# Films with (11-20) faces: electron affinity, band gap and ionisation energy

Calculations with PBEsol in GPAW 26.7.0 gave the electron affinity, band gap and ionisation energy of the 10 films with (11-20) faces in this table. Structures: relaxed with PBE before the calculations reported here.

| crystal | crystal structure | film | electron affinity (eV) | band gap (eV) | ionisation energy (eV) |
|---|---|---|---|---|---|
| Al4SiC2(11-20) | – | 7 Å, Si at the surface | 3.9 | 0.285 | 4.14 |
| GeSn(11-20) | R-3m | 8.8 Å, H-capped | 4.1 | 0.286 | 4.38 |
| AlInP2(11-20) | R3m | 6.1 Å | 4.9 | 0.604 | 5.47 |
| Cd2Hg2SeS3(11-20) | P3m1 | 8.5 Å | 4.7 | 1.231 | 5.90 |
| MgCd3Te2Se2(11-20) | P3m1 | 9.0 Å | 4.0 | 1.608 | 5.63 |
| Cd3SeS2(11-20) | P3m1 | 6.4 Å | 4.2 | 1.661 | 5.87 |
| AlGaIn2P4(11-20) | P3m1 | 4.0 Å | 3.6 | 2.018 | 5.65 |
| MgZnO2(11-20) | P3m1 | 4.9 Å | 3.6 | 2.140 | 5.77 |
| MgCdSe2(11-20) | P3m1 | 4.3 Å | 3.7 | 2.554 | 6.22 |
| CsKBr2(11-20) | R-3m | 9.9 Å | 1.7 | 3.789 | 5.48 |

Crystals with a larger electron affinity mostly have a smaller band gap. Cd2Hg2SeS3(11-20) breaks this tendency: its electron affinity is larger than that of Al4SiC2(11-20) (4.7 eV against 3.9 eV), yet its band gap is larger (1.231 eV against 0.285 eV). CsKBr2(11-20) has the largest band gap in the table, 3.789 eV. Al4SiC2(11-20) has the smallest band gap, 0.285 eV.